For 10 crystals of four elements, we calculated the density, transverse speed of sound and elastic constant C44 with MACE-MPA-0 in MACE 0.3.16, and the results are collected below.

| crystal | density (g/cm³) | transverse speed of sound (km/s) | C44 (GPa) |
|---|---|---|---|
| Sc2FeGe2Sn4 (I4/mmm) | 6.5 | 1.05 | 0 |
| KSrIn3P4 (P-43m) | 3.5 | 1.47 | 5 |
| CrFeNiCu (P4mm) | 8.3 | 2.83 | 120 |
| RbScSiO4 (P6_3) | 2.9 | 2.81 | 19 |
| Zr2Ti2MoC5 (R3m) | 6.3 | 5.11 | 186 |
| HfNbCN (P3m1) | 10.7 | 3.81 | 129 |
| BaSrPb2O6 (Fm-3m) | 7.6 | 2.69 | 44 |
| HfTa2MoC4 (R3m) | 12.6 | 3.98 | 230 |
| Li2ZrWO6 (R3) | 5.7 | 3.59 | 79 |
| AlIn3P3N (P3m1) | 4.5 | 2.76 | 29 |

Crystals with a higher transverse speed of sound mostly show a higher elastic constant C44 as well, with some exceptions. One exception is RbScSiO4 against BaSrPb2O6: RbScSiO4 has the higher transverse speed of sound (2.81 km/s against 2.69 km/s), yet its elastic constant C44 is lower, at 19 GPa compared with 44 GPa. Averaged over the 3 entries that contain carbon, the transverse speed of sound comes to 4.30 km/s, against 2.46 km/s for the remaining crystals. The transverse speed of sound of CrFeNiCu and of RbScSiO4 is nearly identical, at 2.83 km/s and 2.81 km/s, yet the elastic constant C44 is 120 GPa for CrFeNiCu and 19 GPa for RbScSiO4. The transverse speed of sound ranges from 1.05 km/s for Sc2FeGe2Sn4 up to 5.11 km/s for Zr2Ti2MoC5.